Here we have 9 crystals of three elements, and for each one the mean nearest-neighbour distance, transverse speed of sound, elastic constant C12 and Poisson's ratio were calculated with PET-OMat-S, using UPET 0.3.1.

```
crystal       structure  mean nearest-neighbour distance (Å)  transverse speed of sound (km/s)  C12 (GPa)  Poisson's ratio
Al7Cu2Ru5        P4/mmm                                 2.58                               3.6      128.0           0.2696
Zn3SeS2            P3m1                                 2.38                               2.7       42.4           0.2881
Al3Co4Si             R3                                 2.34                               3.7      112.7           0.2901
AlIn5N6            P31m                                 2.06                               3.2       96.6           0.2919
Na3I2Br           P-6m2                                 3.17                               1.4       11.4           0.3109
CdCuSb     half-Heusler                                 2.76                               1.9       53.8           0.3338
CuAgSn     half-Heusler                                 2.68                               1.6       65.7           0.3819
CdCuS2              R3m                                 2.36                               1.8       48.8           0.3911
AlAuTe2            P3m1                                 2.68                               1.2       49.6           0.3950
```

Of all the crystals here, the mean nearest-neighbour distance is largest for Na3I2Br (3.17 Å) and smallest for AlIn5N6 (2.06 Å). Looking across the table, a larger mean nearest-neighbour distance tends to come with a lower transverse speed of sound. An exception is Al7Cu2Ru5: its mean nearest-neighbour distance is larger than that of CdCuS2 (2.58 Å against 2.36 Å), yet its transverse speed of sound is higher (3.6 km/s against 1.8 km/s).